# Crystals that contain chromium: calculated minimum optical phonon frequency and longitudinal speed of sound

Consider the 12 crystals that contain chromium in the table below, whose minimum optical phonon frequency and longitudinal speed of sound have been obtained from MACE-MPA-0 calculations run in MACE 0.3.16.

```
crystal	structure	min. optical phonon at Γ (cm⁻¹)	longitudinal speed of sound (km/s)
NbCrO4	Cmmm	-83	8.056
HfCr5CN5	P3m1	73	7.156
NbCr2Si6	C222	181	8.759
Hf2Ti3CrN6	P-6	107	6.445
HfTiCrN3	I4mm	111	6.389
NbCrMo2N4	P-3m1	115	8.626
ZrCrCN	P4/mmm	173	7.992
CrAl5	P6_322	120	6.598
CrFeNi2	P4mm	127	5.987
CrCoRuSi	F-43m	193	6.046
NbCrWN3	P3m1	104	7.148
Ti2VCrC4	C2/m	155	9.874
```

Sorting the crystals by longitudinal speed of sound leaves the minimum optical phonon frequency scattered, so within this table the two are not clearly related. Compare NbCrO4 and ZrCrCN. Their longitudinal speed of sound is almost equal (8.056 km/s and 7.992 km/s), while the minimum optical phonon frequency is −83 cm⁻¹ for the first and 173 cm⁻¹ for the second.

The table reports phonon frequencies, and the negative ones deserve a word of explanation. By convention they mark imaginary frequencies, which show that the structure would not remain stable in this form.